Using SIESTA 5.4.2 at the PBEsol level, we calculated the mean nearest-neighbour distance, minimum optical phonon frequency, maximum zone-centre phonon frequency without LO shift and density of states near the Fermi level of 6 crystals that contain lanthanum. The results are tabulated below.

```
crystal,mean nearest-neighbour distance (Å),min. optical phonon at Γ (cm⁻¹),"max. phonon at Γ, no LO shift (cm⁻¹)",DOS within 0.2 eV of the Fermi level (states/eV per atom)
LaCu2 (P6/mmm),2.675,127.5,205.2,0.59
La3SnO (Pm-3m),2.716,93.1,374.5,0.95
LaTiPt2 (Heusler),2.940,35.8,172.6,1.30
Li3La (P4/mmm),3.155,-125.2,308.8,1.53
RbLi4La (P6/mmm),3.261,45.3,317.9,0.84
Li3La (Cu3Au type),3.336,-46.5,273.8,1.51
```

The minimum optical phonon frequency and the mean nearest-neighbour distance broadly move in opposite directions: crystals with a higher minimum optical phonon frequency mostly show a smaller mean nearest-neighbour distance. RbLi4La and LaTiPt2 go against this tendency. RbLi4La has the higher minimum optical phonon frequency (45.3 cm⁻¹ against 35.8 cm⁻¹), yet its mean nearest-neighbour distance is larger (3.261 Å against 2.940 Å). The mean nearest-neighbour distance ranges from 2.675 Å for LaCu2 to 3.336 Å for Li3La (Cu3Au type). Should any phonon frequency in the table be negative, it is to be read as imaginary, and the structure is then not stable in this form.